Table of effective electron mass and minimum direct gap: crystals that contain palladium

For 12 crystals that contain palladium, the following table gives the effective electron mass and minimum direct gap. All values were calculated with PBEsol, using GPAW.

```json
[
  {"crystal": "PdAs2 (C2/c)", "electron mass (mₑ)": 0.201, "minimum direct gap (eV)": 0.49},
  {"crystal": "Rb2Pd3Te4 (Fddd)", "electron mass (mₑ)": 0.499, "minimum direct gap (eV)": 0.54},
  {"crystal": "Na4PdPtC4 (P-3m1)", "electron mass (mₑ)": 0.173, "minimum direct gap (eV)": 0.55},
  {"crystal": "Nb2Pd3Se8 (Pbam)", "electron mass (mₑ)": 0.488, "minimum direct gap (eV)": 0.56},
  {"crystal": "Na2PdC2 (P-3m1)", "electron mass (mₑ)": 0.209, "minimum direct gap (eV)": 0.80},
  {"crystal": "CaPdF4 (I4/mcm)", "electron mass (mₑ)": 1.638, "minimum direct gap (eV)": 0.98},
  {"crystal": "K4PdPtC4 (P-3m1)", "electron mass (mₑ)": 0.309, "minimum direct gap (eV)": 1.15},
  {"crystal": "HfPdSi (half-Heusler)", "electron mass (mₑ)": 0.647, "minimum direct gap (eV)": 1.45},
  {"crystal": "K2PdCl4 (P4/mmm)", "electron mass (mₑ)": 0.973, "minimum direct gap (eV)": 1.50},
  {"crystal": "Na2PdF6 (Fm-3m)", "electron mass (mₑ)": 1.504, "minimum direct gap (eV)": 2.03},
  {"crystal": "K2PdF6 (Fm-3m)", "electron mass (mₑ)": 1.976, "minimum direct gap (eV)": 2.16},
  {"crystal": "Rb2PdF6 (Fm-3m)", "electron mass (mₑ)": 2.449, "minimum direct gap (eV)": 2.25}
]
```

- There is a tendency for effective electron mass and minimum direct gap to go together: a larger effective electron mass generally comes with a larger minimum direct gap.
- Compare Rb2Pd3Te4 with Na2PdC2. The effective electron mass of Rb2Pd3Te4 is 0.499 mₑ, that of Na2PdC2 0.209 mₑ, and yet the minimum direct gap of Rb2Pd3Te4 (0.54 eV) is smaller than that of Na2PdC2 (0.80 eV).
- The largest minimum direct gap in the table belongs to Rb2PdF6, at 2.25 eV, and the smallest to PdAs2, at 0.49 eV.
- Dividing the table into the 4 crystals that contain fluorine and those that do not gives mean minimum direct gap values of 1.85 eV and 0.88 eV respectively.
- In the series Na2PdF6 2.03 eV, K2PdF6 2.16 eV, Rb2PdF6 2.25 eV, only one element changes, moving down its group, and the minimum direct gap rises at each step.